# Calculated density, effective hole mass and minimum direct gap for crystals of space group Cm

Entries: 13 crystals of space group Cm. For each, density, effective hole mass and minimum direct gap as calculated with PBE (CP2K).

| crystal | density (g/cm³) | hole mass (mₑ) | minimum direct gap (eV) |
|---|---|---|---|
| ScAl2N3 | 3.28 | 3.1 | 3.6 |
| Al2InAsP2 | 3.60 | 0.2 | 1.6 |
| ZnSn5O6 | 5.35 | 1.0 | 1.8 |
| Ga3In2As2P3 | 4.65 | 0.1 | 0.4 |
| MgZnSe2 | 4.01 | 0.3 | 1.6 |
| Sc5GaN6 | 3.95 | 0.4 | 1.6 |
| Ge4SN4O | 4.31 | 2.1 | 2.2 |
| LiPSe2 | 3.90 | 0.1 | 0.3 |
| Si4SN4O | 2.82 | 2.3 | 4.9 |
| YSc3InN5 | 5.41 | 0.5 | 1.3 |
| AlGa2N3 | 5.03 | 0.6 | 2.3 |
| NbVO5 | 3.87 | 2.4 | 2.0 |
| Sc3GaIn2N6 | 4.91 | 1.1 | 1.6 |

In most rows a larger minimum direct gap goes with a larger effective hole mass. Exception: Al2InAsP2 has the larger minimum direct gap (1.6 eV vs 1.3 eV for YSc3InN5), but its effective hole mass is smaller (0.2 mₑ vs 0.5 mₑ). Calculations like these say nothing about whether each crystal can actually be made. Some of them exist only on paper.